### Crystals of space group Pm: minimum direct gaps

We calculated the minimum direct gaps of 17 crystals of space group Pm. The method was HSE06@PBE, and the program was GPAW 26.7.0. Structural relaxation was done separately, using PBEsol. The mean atomic mass is derived from the formula of each crystal. It is not an output of the calculations. Whether every crystal listed here can be made is not shown by these calculations. Some are known only on paper.

| crystal | minimum direct gap (eV) | mean atomic mass (u) |
|---|---|---|
| La8Se3S3N4 | 2.43 | 83 |
| Al6GaInN8 | 3.77 | 29 |
| AlGa7As5P3 | 1.83 | 61 |
| GeSn5N8 | 1.43 | 56 |
| MgBe3O4 | 7.42 | 14 |
| MgSn3O4 | 1.67 | 56 |
| Cd3HgSe4 | 1.01 | 107 |
| Li4Hg2SiGeO8 | 3.43 | 41 |
| RbNaH2O2 | 4.34 | 24 |
| Al2GaBiO6 | 3.93 | 43 |
| Al3Ga2InP6 | 2.20 | 43 |
| Tl2S3N2O3 | 1.74 | 58 |
| Al2GaAsN4 | 2.08 | 32 |
| HfSi2N4 | 3.63 | 42 |
| Na2TeH2O | 2.51 | 32 |
| CdGeH2O4 | 3.21 | 31 |
| ZnSnSe2 | 1.57 | 86 |

Of all crystals listed, MgBe3O4 has the largest minimum direct gap (7.42 eV). Cd3HgSe4 has the smallest minimum direct gap (1.01 eV). There is an inverse tendency between mean atomic mass and minimum direct gap. Crystals with a higher mean atomic mass mostly show a smaller minimum direct gap. An example against the trend is Al2GaBiO6. Its mean atomic mass of 43 u exceeds the 32 u of Al2GaAsN4. Its minimum direct gap of 3.93 eV is nonetheless larger than that of Al2GaAsN4, which is 2.08 eV. Of the crystals listed, 3 contain tin. These have a mean minimum direct gap of 1.56 eV, compared with 3.11 eV for the remainder.